**Crystals that contain nickel and their calculated mean nearest-neighbour distance and density of states near the Fermi level**

Using SIESTA with LDA, the mean nearest-neighbour distance and density of states near the Fermi level were calculated for 15 crystals that contain nickel, and the results are collected below.

| crystal | structure | mean nearest-neighbour distance (Å) | DOS within 0.2 eV of the Fermi level (states/eV per atom) |
|---|---|---|---|
| Ni6Si2B | P-62m | 2.196 | 0.431 |
| Ni3Ru | Pmmn | 2.466 | 1.749 |
| Al2Ni | Immm | 2.502 | 0.262 |
| NiRu2 | P4/nmm | 2.529 | 1.205 |
| ScNi | CsCl type | 2.654 | 0.635 |
| Ni3Si | Cu3Au type | 2.423 | 0.521 |
| LiNi2Ge | Heusler | 2.404 | 0.600 |
| InNi6Sn | P-6m2 | 2.500 | 1.019 |
| ZrNiSi2 | Pmn2_1 | 2.426 | 0.280 |
| In2CoNi | P4/mmm | 2.650 | 0.623 |
| Ti3Al4Ni2 | C222 | 2.505 | 0.850 |
| Al3Ni2Ru | P4/mmm | 2.489 | 0.367 |
| Ni3PdSi2Ge2 | Pm | 2.310 | 0.268 |
| Al4NiAgIr2 | Cmmm | 2.547 | 0.334 |
| CoNiCu2 | P3m1 | 2.417 | 0.875 |

- No clear relation between mean nearest-neighbour distance and density of states near the Fermi level is evident in this table.
- Among the crystals listed, ScNi has the largest mean nearest-neighbour distance (2.654 Å) and Ni6Si2B the smallest (2.196 Å).
- A close agreement in mean nearest-neighbour distance between ZrNiSi2 (2.426 Å) and CoNiCu2 (2.417 Å) is not reflected in their density of states near the Fermi level, which is 0.280 states/eV per atom for ZrNiSi2 and 0.875 states/eV per atom for CoNiCu2.